Listed are 10 crystals that contain copper with their elastic constant C44, mean nearest-neighbour distance and density, as calculated in UPET 0.3.1 with PET-OMat-S.

| crystal | structure | C44 (GPa) | mean nearest-neighbour distance (Å) | density (g/cm³) |
|---|---|---|---|---|
| CuAg3 | Cu3Au type | 40 | 2.85 | 9.81 |
| Ni7CuC2 | P4/mmm | 37 | 2.01 | 7.94 |
| CoCuAgSn | F-43m | 48 | 2.72 | 9.37 |
| LiCdCu6 | P4/mmm | 55 | 2.57 | 8.01 |
| Cu2Ag | cubic Laves | 47 | 2.60 | 9.32 |
| CuAg2Rh | P4/mmm | 64 | 2.74 | 10.37 |
| MgCu2SiSe4 | I-42m | 34 | 2.39 | 4.58 |
| V2CuAuTe4 | P-6m2 | 8 | 2.58 | 6.51 |
| KCuWN2 | P-4m2 | 1 | 2.22 | 6.14 |
| Cu2Ru2SbAs | P4mm | 15 | 2.50 | 8.85 |

A tendency showed between density and elastic constant C44: the two mostly rose together. Against this tendency, CuAg3 had a higher density than LiCdCu6 (9.81 g/cm³ and 8.01 g/cm³) but a lower elastic constant C44 (40 GPa and 55 GPa). A mean elastic constant C44 of 50 GPa was found for the 4 crystals that contain silver, and of 25 GPa for the others. The elastic constant C44 ranged from 1 GPa for KCuWN2 to 64 GPa for CuAg2Rh.